This section reports calculated mean nearest-neighbour distance and density for 10 crystals of space group Imm2. All values come from MACE-MPA-0 calculations carried out in MACE 0.3.16.

\begin{tabular}{lrr}
\hline
crystal & mean nearest-neighbour distance (Å) & density (g/cm³) \\
\hline
TiNbIr2O8 & 1.9856 & 8.0 \\
ZrHfTi2Pb4O12 & 2.0378 & 7.9 \\
Ta2Sn2Pb4O13 & 2.0922 & 8.7 \\
B3Sb2As & 2.1561 & 5.8 \\
YSc3AlN5 & 2.2024 & 4.6 \\
In3AsN2 & 2.2702 & 6.4 \\
Sr2OsS2O2 & 2.3173 & 5.7 \\
CoIr3 & 2.6590 & 19.3 \\
TiNbMo2 & 2.7153 & 8.4 \\
Sc2GaIn2Sb5 & 2.7940 & 4.8 \\
\hline
\end{tabular}

In terms of mean nearest-neighbour distance, Sc2GaIn2Sb5 (2.7940 Å) and TiNbIr2O8 (1.9856 Å) mark the two ends of the range. In this table the density and the mean nearest-neighbour distance vary without any obvious connection to one another.